Lattice parameter a and lattice parameter b of crystals of space group P2/m that contain sulfur

For 7 crystals of space group P2/m that contain sulfur, the following table gives the lattice parameter a and lattice parameter b as calculated with r2SCAN+D3(BJ) in GPAW. Keep in mind that these calculations say nothing about whether every crystal here can be made, and some are known only on paper.

| crystal | a (Å) | b (Å) |
|---|---|---|
| TaPtS4 | 5.6500 | 3.51 |
| HfSnTe2S2 | 6.5664 | 3.74 |
| TaReW2S8 | 5.6027 | 3.24 |
| Mo2Se3S | 5.6549 | 3.27 |
| PtSnSe2S2 | 5.7326 | 3.70 |
| HfSeS | 6.0496 | 3.69 |
| TaNb2ReS8 | 5.7310 | 3.31 |

Looking down the lattice parameter a column, the largest value belongs to HfSnTe2S2 (6.5664 Å) and the smallest to TaReW2S8 (5.6027 Å). On the whole, crystals with a larger lattice parameter a also have a larger lattice parameter b, though not every pair follows this. Not all crystals follow this pattern. The lattice parameter a is larger for Mo2Se3S (5.6549 Å) than for TaPtS4 (5.6500 Å), whereas the lattice parameter b of Mo2Se3S (3.27 Å) is smaller than that of TaPtS4 (3.51 Å). The 3 crystals that contain tantalum have a mean lattice parameter a of 5.6612 Å. The others average 6.0009 Å.